Crystals that contain aluminium: calculated densities of states near the Fermi level

The values below are densities of states near the Fermi level of 7 crystals that contain aluminium, computed with RPBE as implemented in ABINIT. These calculations start from structures relaxed with another method, PBE. Values of mean atomic mass follow from each formula and are not outputs of the calculations.

```
crystal,structure,DOS within 0.2 eV of the Fermi level (states/eV per atom),mean atomic mass (u)
MnAl,P4/mmm,0.533,41.0
Nb2AlC,P6_3/mmc,0.404,56.2
AlIn2SbP2,I4mm,0.333,73.4
AlCo,CsCl type,0.444,43.0
TiAl,P4/mmm,0.905,37.4
AlAg,I4_1/amd,0.352,67.4
AlNi,CsCl type,0.420,42.8
```

The density of states near the Fermi level ranges from 0.333 states/eV per atom for AlIn2SbP2 to 0.905 states/eV per atom for TiAl. Where the mean atomic mass is higher, the density of states near the Fermi level is usually lower. Against this tendency, AlCo combines a higher mean atomic mass than AlNi (43.0 u against 42.8 u) with a density of states near the Fermi level that is higher (0.444 states/eV per atom against 0.420 states/eV per atom).